## Maximum atomic spin moment, formation energy and mean nearest-neighbour distance of crystals that contain tellurium

This table contains calculated values of the maximum atomic spin moment, formation energy and mean nearest-neighbour distance for 6 crystals that contain tellurium. The calculations were made with PBEsol in VASP. Mean atomic masses are taken from the chemical formula and are not results of the calculations.

| crystal | structure | max. spin moment of an atom (μB) | mean atomic mass (u) | formation energy (eV/atom) | mean nearest-neighbour distance (Å) |
|---|---|---|---|---|---|
| ZnFeTe2 | R3m | 2.923 | 94.1 | 0.04 | 2.5729 |
| MnZnTe2 | Pmmm | 3.927 | 93.9 | -0.07 | 2.8178 |
| MnCdTe2 | Pmmm | 4.111 | 105.6 | -0.08 | 2.9234 |
| V3Te2Se | P-6m2 | 1.878 | 81.2 | -0.10 | 2.6052 |
| Mn2TeSe | R-3m | 3.991 | 79.1 | -0.13 | 2.6839 |
| Cr3Ag2TeSeS5 | P3 | 0.717 | 61.5 | -0.47 | 2.3483 |

MnCdTe2 has the largest mean nearest-neighbour distance of the table, 2.9234 Å, and Cr3Ag2TeSeS5 the smallest, 2.3483 Å. Where the maximum atomic spin moment is larger, the mean nearest-neighbour distance is usually larger too. ZnFeTe2 does not follow this tendency. Compared with V3Te2Se, it has the larger maximum atomic spin moment (2.923 μB against 1.878 μB), but the smaller mean nearest-neighbour distance (2.5729 Å against 2.6052 Å).